The lattice parameter c, bulk modulus, minimum direct gap and elastic constant C44 of crystals of space group P4/m

Calculations with PBEsol in the unnamed plane-wave code give the lattice parameter c, bulk modulus, minimum direct gap and elastic constant C44 of the 10 crystals of space group P4/m collected in the table.

```
crystal     c (Å)  bulk modulus (GPa)  minimum direct gap (eV)  C44 (GPa)
Li2WPbO6   3.9605                 131                     0.24       37.8
Li2ZrWO6   3.9447                 142                     2.16       55.5
Li2HfWO6   3.9378                 146                     2.19       60.2
Li2TaNbO6  3.9134                 155                     2.37       68.8
Li2NbSbO6  3.9095                 154                     2.39       71.2
Li2WSnO6   3.8894                 150                     2.51       62.8
Li2NbVO6   3.8219                 159                     1.00       77.8
Li2TiWO6   3.8132                 158                     1.93       75.9
Li2WGeO6   3.7873                 171                     2.29       93.7
Li2WSiO6   3.7531                 188                     2.32      114.3
```

By and large, bulk modulus and elastic constant C44 rise together in this table, with a higher bulk modulus usually meaning a higher elastic constant C44. Compare Li2TaNbO6 with Li2NbSbO6. The bulk modulus of Li2TaNbO6 is 155 GPa, that of Li2NbSbO6 154 GPa, and yet the elastic constant C44 of Li2TaNbO6 (68.8 GPa) is lower than that of Li2NbSbO6 (71.2 GPa).